For 11 crystals that contain scandium, the bulk modulus, Debye temperature, shear modulus and elastic constant C11 were calculated with PET-OMat-S in UPET. The results are given in the following table.

```
crystal        structure  bulk modulus (GPa)  elastic Debye temperature (K)  shear modulus (GPa)  C11 (GPa)
ScIn3         Cu3Au type                53.9                         187.57                   18         73
ScAlAs2             P3m1                57.5                         216.91                   13         80
Sc3InB             Pm-3m                75.9                         404.01                   47        149
YScGaAu            F-43m                79.0                         165.15                   14        103
ScCu           CsCl type                85.9                         341.44                   37        118
ScP            rock salt                91.2                         522.11                   59        207
ScH2            fluorite                93.7                         650.47                   48        132
ScCo2        cubic Laves               118.1                         379.22                   49        165
ScAlGa3InN6           R3               149.6                         543.27                   76        262
Y2ScInN4            R-3m               163.4                         554.47                   97        315
ScAl2GaN4         P4/mmm               213.9                         879.77                  157        437
```

At 437 GPa, the elastic constant C11 of ScAl2GaN4 is the highest in this set. That of ScIn3, at 73 GPa, is the lowest. In general, crystals with a higher shear modulus also have a higher elastic constant C11, although the relation is not strict. One exception is ScIn3, compared with ScAlAs2. Although the shear modulus of ScIn3 is higher (18 GPa against 13 GPa), its elastic constant C11 (73 GPa) is lower than that of ScAlAs2 (80 GPa).